## Calculated density, maximum zone-centre phonon frequency without LO shift, electronic permittivity and effective electron mass of crystals of space group Cmmm

Below are 6 crystals of space group Cmmm. For each, density, maximum zone-centre phonon frequency without LO shift, electronic permittivity and effective electron mass were calculated with PBE, using VASP 6.6.1.

```
crystal   density (g/cm³)  max. phonon at Γ, no LO shift (cm⁻¹)  electronic relative permittivity  electron mass (mₑ)
KLiTa2O6            6.583                                 891.3                              5.38                 0.4
HfSiO4              7.232                                 831.7                              4.29                 0.5
ZrSnO4              5.877                                 722.0                              4.74                 0.4
Ba2Br2O             4.668                                 348.7                              3.67                 0.6
Ba2I2O              4.951                                 316.1                              4.19                 0.6
MgZnBr4             4.104                                 286.9                              4.07                 0.3
```

HfSiO4 has the highest density in the table, 7.232 g/cm³. The lowest density belongs to MgZnBr4, with 4.104 g/cm³. Crystals with a higher maximum zone-centre phonon frequency without LO shift mostly have a higher density as well. Compare KLiTa2O6 and HfSiO4. For KLiTa2O6, the maximum zone-centre phonon frequency without LO shift is 891.3 cm⁻¹, for HfSiO4 it is 831.7 cm⁻¹. So the maximum zone-centre phonon frequency without LO shift of KLiTa2O6 is higher. But the density of KLiTa2O6, 6.583 g/cm³, is lower than that of HfSiO4, 7.232 g/cm³.

Volumes from PBE are usually slightly too large. So the densities are slightly too low.